Using Quantum ESPRESSO with PBEsol, the volume per atom and density were calculated for 13 crystals that contain selenium, and the results are gathered in the table. Only the mean atomic mass is not computed here. It is fixed by the formula of each crystal.

| crystal | structure | volume per atom (Å³) | mean atomic mass (u) | density (g/cm³) |
|---|---|---|---|---|
| Be4TeSe3 | P-43m | 18.1 | 50.1 | 4.6 |
| Cd5Te4Se | I4/mmm | 25.9 | 115.1 | 7.4 |
| ZrHf2TiSe8 | I-42m | 22.9 | 94.0 | 6.8 |
| ZnCd5Se6 | R3 | 27.2 | 91.8 | 5.6 |
| TlNi2Se2 | I4/mmm | 19.0 | 95.9 | 8.4 |
| Zn4TeSe3 | P3m1 | 23.7 | 78.3 | 5.5 |
| MgHg4Te4Se | R3m | 33.3 | 141.6 | 7.1 |
| Sb4Te3Se3 | P-1 | 28.9 | 110.7 | 6.4 |
| ZnHg3Te3Se | P4/mmm | 25.2 | 141.1 | 9.3 |
| Cd3SeS2 | P-3m1 | 20.6 | 80.1 | 6.4 |
| Hf2SiGeSe2 | P-4m2 | 17.9 | 102.6 | 9.5 |
| Cd3HgTe2SeS | P3m1 | 30.4 | 113.0 | 6.2 |
| BaSeO3 | P2_1/m | 17.1 | 52.9 | 5.1 |

Of all entries, MgHg4Te4Se shows the largest volume per atom, 33.3 Å³, and BaSeO3 the smallest, 17.1 Å³. There is a general trend for the mean atomic mass to be higher where the volume per atom is larger. Not every crystal follows this pattern. Compare Zn4TeSe3 and Hf2SiGeSe2, whose volume per atom values are 23.7 Å³ and 17.9 Å³, respectively. Although the volume per atom of Zn4TeSe3 is larger, its mean atomic mass (78.3 u) is lower than that of Hf2SiGeSe2 (102.6 u). Likewise, the volume per atom of Sb4Te3Se3 (28.9 Å³) is larger than that of ZnHg3Te3Se (25.2 Å³), even though the mean atomic mass of Sb4Te3Se3 is lower: 110.7 u against 141.1 u.